## Maximum atomic spin moment and maximum gap near the Fermi level of point defects in crystals that contain oxygen

This table holds maximum atomic spin moment and maximum gap near the Fermi level for 20 point defects in crystals that contain oxygen. The values come from PBEsol+U calculations run in VASP 6.6.1. The crystal structures had been relaxed with r2SCAN before these calculations.

```
crystal	crystal structure	defect	max. spin moment of an atom (μB)	max. gap near the Fermi level (eV)
Cu2O	Pn-3m	Cr-doped, cell of 24 atoms	3.9	0.22
Li4Nb3Mn3Te2O16	Cm	Li vacancy (site 2 of 4), cell of 27 atoms	4.6	1.02
MgMnO2	C2/m	Cr-doped, cell of 32 atoms	4.6	1.12
HfVO4	Pmn2_1	Bi-doped, cell of 24 atoms	1.1	1.14
MgNiO3	R-3	H interstitial, cell of 41 atoms	1.1	1.21
HfTi2VO8	Pm	O vacancy (site 8 of 8), cell of 23 atoms	1.0	1.29
LiNbO3	R3c	Pd-doped, cell of 40 atoms	0.2	1.30
SrTiO3	I4/mcm	Mn-doped, cell of 40 atoms	3.0	1.34
WO3	P2_1/c	Ti-doped, cell of 32 atoms	0.0	1.47
GeO2	Pbcn	B-doped, cell of 24 atoms	0.4	1.78
PbTiO3	P4mm	V-doped, cell of 40 atoms	1.0	2.04
BiVO4	I4_1/amd	W-doped, cell of 36 atoms	0.5	2.36
ScVO4	I4_1/a	Pb-doped, cell of 24 atoms	0.2	2.36
TiO2	I4_1/amd	La-doped, cell of 30 atoms	0.2	2.51
GeNi2O4	spinel	B-doped, cell of 28 atoms	1.8	2.55
LiTaO3	R3c	Zn-doped, cell of 40 atoms	0.6	2.98
HfTi2GeO8	P3	12.5% N	0.5	2.98
YGaO3	P6_3cm	Zn-doped, cell of 30 atoms	0.1	2.99
TaInO4	P2/c	25% Zn	0.1	3.65
CaWO4	I4_1/a	Nb-doped, cell of 24 atoms	0.1	3.80
```

- The maximum gap near the Fermi level and the maximum atomic spin moment tend to move in opposite directions: a larger maximum gap near the Fermi level usually comes with a smaller maximum atomic spin moment.
- The tendency does not hold for B-doped GeNi2O4 and Pd-doped LiNbO3. The maximum gap near the Fermi level of B-doped GeNi2O4 is larger, at 2.55 eV against 1.30 eV, but its maximum atomic spin moment is larger: 1.8 μB against 0.2 μB.
- The maximum gap near the Fermi level ranges from 0.22 eV for Cr-doped Cu2O up to 3.80 eV for Nb-doped CaWO4.
- For Cr-doped MgMnO2 and Bi-doped HfVO4 the maximum gap near the Fermi level is almost the same, 1.12 eV and 1.14 eV, but the maximum atomic spin moments differ clearly, at 4.6 μB and 1.1 μB.